The table lists maximum shift of a host atom, outward shift of the neighbours and maximum gap near the Fermi level for 14 zirconium vacancies, calculated at the PBEsol level with Quantum ESPRESSO 7.5.

```
crystal,crystal structure,defect,max. shift of a host atom (Å),mean outward shift of neighbours (Å),max. gap near the Fermi level (eV)
Zr3N4,I-43d,"Zr vacancy, cell of 27 atoms",0.801,0.444,1.7
ZrSeF2,P4/mmm,"Zr vacancy, cell of 31 atoms",1.159,0.391,1.1
Zr2HfTiO8,I-4,"Zr vacancy (4-fold site), cell of 23 atoms",0.840,0.344,3.2
ZrTiO4,Pc,"Zr vacancy, cell of 23 atoms",1.021,0.253,2.8
Zr3HfO8,I-42m,"Zr vacancy (site 2 of 2), cell of 23 atoms",0.293,0.220,3.8
ZrO2,P2_1/c,"Zr vacancy, cell of 23 atoms",0.754,0.217,3.3
ZrTiMn2O6,R3,"Zr vacancy, cell of 39 atoms",0.365,0.215,0.4
Zr3TiO8,I-42m,"Zr vacancy (8-fold site), cell of 23 atoms",0.353,0.211,2.8
Zr2SiGeO8,I-4,"Zr vacancy (site 2 of 2), cell of 23 atoms",0.474,0.202,3.2
BaZrO3,cubic perovskite,"Zr vacancy, cell of 34 atoms",0.273,0.120,3.4
ZrHf3O8,P-4m2,"Zr vacancy, cell of 47 atoms",0.175,0.082,3.7
Zr3GeO8,I-42m,"Zr vacancy (4-fold site), cell of 23 atoms",0.260,0.064,3.7
ZrHfO4,P-4m2,"Zr vacancy, cell of 23 atoms",0.291,0.057,3.1
ZrS2,–,"Zr vacancy, sheet, cell of 35 atoms",0.143,-0.129,1.3
```

In general, the outward shift of the neighbours is larger where the maximum shift of a host atom is larger. The tendency does not hold for the Zr vacancy in Zr2SiGeO8 and the Zr vacancy in Zr3HfO8. With a larger maximum shift of a host atom (0.474 Å against 0.293 Å), the Zr vacancy in Zr2SiGeO8 still has a smaller outward shift of the neighbours (0.202 Å against 0.220 Å).